Formation energy and band gap for crystals of space group I4/mcm

The table below lists the formation energy and band gap of 8 crystals of space group I4/mcm. All values were calculated with AM05 in SIESTA 5.4.2.

```
crystal  formation energy (eV/atom)  band gap (eV)
Cd2Au                        -0.100          0.000
LaAlO3                       -3.350          3.468
CaSnO3                       -2.260          1.885
SrSnO3                       -2.319          1.519
AuPb2                        -0.062          0.000
SnPbO3                       -1.421          1.320
KInTe2                       -0.735          0.975
Li2Au                        -0.348          0.000
```

On average, the band gap is 0.000 eV for the 3 crystals that contain gold and 1.833 eV for the remaining ones. Crystals with a higher formation energy mostly have a smaller band gap. The trend is not followed by CaSnO3 and SrSnO3. The formation energy of CaSnO3 is higher (-2.260 eV/atom, against -2.319 eV/atom for SrSnO3), while the band gap of CaSnO3, at 1.885 eV, is larger than the 1.519 eV of SrSnO3.